### The band gap and effective hole mass of crystals that contain yttrium

The following table summarises calculated band gap and effective hole mass for 6 crystals that contain yttrium, obtained with PBEsol in FLEUR MaX-R8.1.

| crystal | structure | band gap (eV) | hole mass (mₑ) |
|---|---|---|---|
| YAlO3 | Imma | 4.4 | 0.989 |
| Y5InN6 | P2/m | 0.6 | 0.401 |
| YAlInN3 | P3m1 | 1.5 | 0.665 |
| YGaN2 | R-3m | 1.4 | 0.675 |
| YAlN2 | P3m1 | 1.8 | 1.744 |
| YAl2InN4 | P2/m | 1.4 | 0.579 |

The band gap ranges from 0.6 eV for Y5InN6 to 4.4 eV for YAlO3. Sorting the crystals by band gap reveals a general tendency for the effective hole mass to be larger where the band gap is larger. The trend does not hold for every pair. For YAlO3 the band gap is 4.4 eV, larger than the 1.8 eV of YAlN2, but the effective hole mass of YAlO3 is 0.989 mₑ, which is smaller than the 1.744 mₑ found for YAlN2. The 3 crystals that contain indium have a mean band gap of 1.2 eV, while the mean for the remaining crystals is 2.5 eV.

With PBEsol, calculated band gaps tend to come out smaller than measured band gaps.